For 6 crystals with the rock-salt structure, the following table gives the lattice parameter a, density and electronic permittivity as calculated with r2SCAN+D4 in the unnamed plane-wave code. The mean atomic mass in the table is not a result of the calculations but follows from the formula.

| crystal | mean atomic mass (u) | a (Å) | density (g/cm³) | electronic relative permittivity |
|---|---|---|---|---|
| SrO | 51.81 | 5.148 | 5.043 | 3.52 |
| KCl | 37.27 | 6.269 | 2.010 | 2.26 |
| CaO | 28.04 | 4.784 | 3.402 | 3.53 |
| RbCl | 60.46 | 6.590 | 2.806 | 2.25 |
| CsCl | 84.18 | 6.979 | 3.290 | 2.34 |
| AgCl | 71.66 | 5.514 | 5.678 | 4.57 |

AgCl has the highest electronic permittivity in the table, 4.57, and RbCl has the lowest, 2.25. Where the electronic permittivity is higher, the density is mostly higher too. The tendency does not hold for KCl and RbCl. With 2.26 against 2.25, KCl has the higher electronic permittivity, yet its density is lower: 2.010 g/cm³ against 2.806 g/cm³.